**Computed density, maximum zone-centre phonon frequency without LO shift and minimum optical phonon frequency for crystals that contain nickel**

This table lists 7 crystals that contain nickel with their density, maximum zone-centre phonon frequency without LO shift and minimum optical phonon frequency. All values were calculated with PET-OMat-S in UPET.

| crystal | density (g/cm³) | max. phonon at Γ, no LO shift (cm⁻¹) | min. optical phonon at Γ (cm⁻¹) |
|---|---|---|---|
| NiSbTe4 (P2/m) | 6.981 | 186.7 | 30.4 |
| Ni2Pd (I4/mmm) | 9.996 | 254.7 | 144.4 |
| CoNi2Pd (Pmm2) | 9.698 | 262.0 | 107.4 |
| Ni7W (Fm-3m) | 10.855 | 274.3 | 92.8 |
| Al4Ni4CuIr (Cm) | 8.070 | 385.7 | 90.2 |
| Co3Ni2Si10 (I4/mmm) | 4.934 | 386.4 | 85.1 |
| Sm2NiSnO6 (P4/mmm) | 7.536 | 829.8 | −169.1 |

Across the table, a higher minimum optical phonon frequency is mostly found in crystals whose density is higher. For Sm2NiSnO6 and Co3Ni2Si10 the tendency is reversed: density 7.536 g/cm³ against 4.934 g/cm³, minimum optical phonon frequency −169.1 cm⁻¹ against 85.1 cm⁻¹, so Sm2NiSnO6 has the higher density but the lower minimum optical phonon frequency. Of all entries, Ni2Pd has the highest minimum optical phonon frequency (144.4 cm⁻¹) and Sm2NiSnO6 the lowest (−169.1 cm⁻¹). A negative value in the phonon frequency column marks an imaginary frequency, and a structure with one is not stable in this form.